Calculated data: heat capacity at 300 K, longitudinal speed of sound and Debye temperature of 20 crystals of space group R3. Method: PET-OMAD-S. Program: UPET 0.3.1. Unlike the other columns, the mean atomic mass is derived from the formula.

| crystal | isobaric heat capacity at 300 K (J/(K·mol of atoms)) | longitudinal speed of sound (km/s) | mean atomic mass (u) | elastic Debye temperature (K) |
|---|---|---|---|---|
| Ca3Ga3GeSn2H3 | 20.6 | 4.20 | 53.54 | 297.14 |
| Ca3Ga3Ge2SnH3 | 20.3 | 4.45 | 49.70 | 325.63 |
| Sr3Ga3SiGe2H3 | 19.8 | 4.43 | 54.03 | 332.38 |
| Ni4Si3Ge | 23.5 | 5.54 | 48.96 | 334.10 |
| Ba2SrAl3Ge3H3 | 19.4 | 4.55 | 55.34 | 335.52 |
| Ba3Al3SiGe2H3 | 19.2 | 4.61 | 55.78 | 339.41 |
| BaSr2Al3Ge3H3 | 19.4 | 4.72 | 51.20 | 351.46 |
| Sr3Ga3Si2GeH3 | 19.5 | 4.66 | 50.32 | 353.01 |
| Ba3Al3Si2GeH3 | 19.0 | 4.79 | 52.06 | 353.29 |
| TiCd2SnO6 | 20.3 | 5.61 | 48.74 | 372.32 |
| Ba2SrAl3Si3H3 | 18.8 | 5.20 | 44.21 | 386.27 |
| BaSr2Al3Si3H3 | 18.7 | 5.42 | 40.07 | 407.68 |
| NaLiNb2O6 | 19.9 | 5.48 | 31.17 | 427.61 |
| Co3PtSi4 | 22.3 | 6.16 | 60.53 | 454.56 |
| MgCdGe2O6 | 18.9 | 6.62 | 37.80 | 531.52 |
| Mg2TiSnO6 | 19.0 | 7.33 | 31.12 | 604.13 |
| Co3NiSi4 | 21.7 | 7.37 | 43.48 | 606.63 |
| Mg2SiGeO6 | 17.2 | 8.65 | 24.53 | 779.55 |
| Mg2TiSiO6 | 17.6 | 8.99 | 22.06 | 789.59 |
| Al3GaO6 | 17.0 | 9.40 | 24.67 | 858.47 |

There is a tendency here. Crystals with a higher longitudinal speed of sound usually have a higher Debye temperature. An example that breaks the trend is Ni4Si3Ge, whose longitudinal speed of sound of 5.54 km/s is higher than the 4.66 km/s of Sr3Ga3Si2GeH3, but whose Debye temperature of 334.10 K is lower than the 353.01 K of Sr3Ga3Si2GeH3. Split the table by whether the crystals contain magnesium. The 4 that do have a mean longitudinal speed of sound of 7.90 km/s. The others average 5.41 km/s. Longitudinal speed of sound ranges from 4.20 km/s for Ca3Ga3GeSn2H3 to 9.40 km/s for Al3GaO6.